Take 11 crystals of space group Imm2. Their effective hole mass and transverse speed of sound were worked out with PBEsol in VASP 6.6.1, and that is what the table shows. Unlike the other columns, the mean atomic mass follows from the formula alone.

| crystal | mean atomic mass (u) | hole mass (mₑ) | transverse speed of sound (km/s) |
|---|---|---|---|
| ZnCd2Hg2S5 | 85 | 0.152 | 1.8 |
| Zn3Hg2SeS4 | 80 | 0.176 | 2.0 |
| Mg4CdSe4S | 56 | 0.517 | 2.1 |
| AlGa3InAs5 | 73 | 0.072 | 2.7 |
| Ga2InAsP2 | 65 | 0.134 | 2.9 |
| Ga5As4P | 68 | 0.109 | 3.0 |
| AlIn2P3 | 58 | 0.223 | 3.0 |
| Al3Ga2As3P2 | 51 | 0.220 | 3.4 |
| Al4InAs2P3 | 47 | 0.286 | 3.4 |
| AlGa2P2N | 40 | 0.211 | 3.9 |
| B3P2N | 18 | 0.282 | 7.8 |

If you sort by mean atomic mass, the transverse speeds of sound tend to drop as you go, so a higher mean atomic mass mostly goes with a lower transverse speed of sound. The tendency does not hold for every pair. Ga5As4P has the higher mean atomic mass (68 u against 56 u for Mg4CdSe4S), yet its transverse speed of sound of 3.0 km/s is higher than that of Mg4CdSe4S, at 2.1 km/s. The 3 crystals that contain sulfur have a mean transverse speed of sound of 2.0 km/s, while the others average 3.8 km/s.